Bulk modulus, volume per atom and shear modulus for a set of crystals that contain platinum

We report here the bulk modulus, volume per atom and shear modulus of 20 crystals that contain platinum, each calculated with PET-OMat-S in UPET.

| crystal | structure | bulk modulus (GPa) | volume per atom (Å³) | shear modulus (GPa) |
|---|---|---|---|---|
| CoNi12PdPt2 | Fmm2 | 199.9 | 11.79 | 71.2 |
| PdPtSi | P-43m | 171.6 | 15.70 | 30.8 |
| Fe2CoPt | Cmcm | 165.1 | 12.78 | 53.9 |
| AlGa7Pt4 | Amm2 | 96.7 | 18.04 | 21.8 |
| Al2GaPtRu2 | Cmmm | 193.3 | 13.93 | 97.8 |
| Ni2Pt2Si3Ge | I4mm | 157.5 | 13.71 | 51.4 |
| Ga2PdPt | P4/mmm | 141.2 | 15.26 | 22.0 |
| FeCoNi4Pt3 | Cm | 119.5 | 12.64 | 88.2 |
| CoPtSi2 | Pmm2 | 190.8 | 13.07 | 66.5 |
| V3Pt2Re3 | P-6m2 | 245.5 | 14.59 | 56.1 |
| PdPtSi2 | Pmn2_1 | 157.5 | 15.21 | 64.9 |
| Ni2AuPtSi2 | P3m1 | 138.3 | 14.24 | 42.7 |
| HfPt2SnS8 | C2/m | 42.0 | 22.19 | 26.8 |
| NiPd3Pt4Si8 | Pm | 158.2 | 14.86 | 62.4 |
| Fe5Co2PdPt2 | P4/mmm | 180.2 | 12.96 | 78.2 |
| CoNi8Pt3 | Pmmm | 200.6 | 12.12 | 92.2 |
| MnNi6Pt | Fm-3m | 198.6 | 11.74 | 90.8 |
| MnPt3 | Cu3Au type | 189.2 | 15.09 | 74.2 |
| Mn2Fe2Ni7Pt5 | P2 | 165.0 | 12.85 | 90.5 |
| Co3Ni3Pt2 | P4mm | 160.9 | 12.12 | 98.9 |

- Of all entries, Co3Ni3Pt2 has the highest shear modulus (98.9 GPa) and AlGa7Pt4 the lowest (21.8 GPa).
- A larger volume per atom mostly goes together with a lower shear modulus.
- One departure from this trend involves Al2GaPtRu2 and CoNi12PdPt2: although the volume per atom of Al2GaPtRu2 is larger (13.93 Å³ versus 11.79 Å³), its shear modulus, 97.8 GPa, is higher than that of CoNi12PdPt2, 71.2 GPa.
- In MnPt3 and Fe2CoPt we find one more exception: MnPt3 has the larger volume per atom (15.09 Å³ vs. 12.78 Å³), while its shear modulus is higher (74.2 GPa vs. 53.9 GPa).
- For Fe2CoPt and FeCoNi4Pt3, the volume per atom is nearly identical (12.78 Å³, 12.64 Å³), while the shear modulus differs clearly (53.9 GPa, 88.2 GPa).

Not all of these crystals are necessarily accessible, since calculations of this kind do not address whether they can be made, and some exist only on paper.